## Computed volume per atom and density for crystals of two elements

Using PBEsol+D3(BJ)+ATM as implemented in GPAW 26.7.0, we computed the volume per atom and density of 12 crystals of two elements. The table below summarizes these values. The mean atomic mass in the table is not a calculated result, but follows directly from the chemical formula.

| crystal | volume per atom (Å³) | mean atomic mass (u) | density (g/cm³) |
|---|---|---|---|
| IrSn2 (fluorite) | 20.64 | 143.21 | 11.5 |
| WB2 (P6/mmm) | 8.50 | 68.49 | 13.4 |
| SnO (P4/nmm) | 16.18 | 67.35 | 6.9 |
| RuSi (CsCl type) | 12.15 | 64.58 | 8.8 |
| TiSe (P4/nmm) | 19.81 | 63.42 | 5.3 |
| MgSe (rock salt) | 19.53 | 51.64 | 4.4 |
| TiAl (CsCl type) | 15.20 | 37.42 | 4.1 |
| TiAl3 (Cu3Au type) | 14.89 | 32.20 | 3.6 |
| MgS3 (Pmm2) | 17.50 | 30.12 | 2.9 |
| SiC (wurtzite) | 10.25 | 20.05 | 3.2 |
| SiO2 (rutile) | 7.87 | 20.03 | 4.2 |
| Li2S (antifluorite) | 14.36 | 15.31 | 1.8 |

The mean atomic mass and the density largely move together, so a higher mean atomic mass mostly comes with a higher density. An exception is TiAl3: its mean atomic mass is higher than that of SiO2 (32.20 u against 20.03 u), yet its density is lower (3.6 g/cm³ against 4.2 g/cm³).

Although the atoms of TiAl3 are heavier, it is the less dense of the two, because they take up more room, with a volume per atom of 14.89 Å³ against 7.87 Å³ for SiO2. Of all the entries, WB2 reaches the highest density, 13.4 g/cm³, whereas Li2S shows the lowest, 1.8 g/cm³. The mean atomic mass of WB2 (68.49 u) is close to that of SnO (67.35 u), whereas their density is clearly different (13.4 g/cm³ and 6.9 g/cm³).